Crystals of space group Amm2 that contain germanium compared by volume per atom and density of states near the Fermi level

The table below holds calculated values of volume per atom and density of states near the Fermi level for 11 crystals of space group Amm2 that contain germanium. All of them come from PBE runs in CP2K.

| crystal | volume per atom (Å³) | DOS within 0.2 eV of the Fermi level (states/eV per atom) |
|---|---|---|
| LiGe2C4 | 12.48 | 0.30 |
| NbWSi3Ge | 14.70 | 0.26 |
| Ca2CuGe | 25.44 | 0.62 |
| ZrWSi2Ge2 | 16.03 | 0.36 |
| ZrSiGe2 | 21.16 | 0.46 |
| Ca2AuGe | 25.73 | 0.63 |
| Ta2Si3Ge | 15.15 | 0.28 |
| Si3Ge2SnC2 | 16.94 | 0.23 |
| Sc2SiGe | 18.68 | 0.51 |
| NbSi3Ge2C2 | 16.12 | 0.35 |
| VMoSi3Ge | 13.76 | 0.37 |

A higher density of states near the Fermi level tends to go with a larger volume per atom. VMoSi3Ge and Si3Ge2SnC2 go against this tendency: VMoSi3Ge has the higher density of states near the Fermi level (0.37 states/eV per atom against 0.23 states/eV per atom), yet its volume per atom is smaller (13.76 Å³ against 16.94 Å³). We split the table: the 8 crystals that contain silicon average 0.35 states/eV per atom in density of states near the Fermi level, the others 0.52 states/eV per atom. Si3Ge2SnC2 shows the lowest density of states near the Fermi level, 0.23 states/eV per atom, and Ca2AuGe the highest, 0.63 states/eV per atom.

The volumes from PBE usually come out slightly larger than measured ones, which makes the densities slightly too low.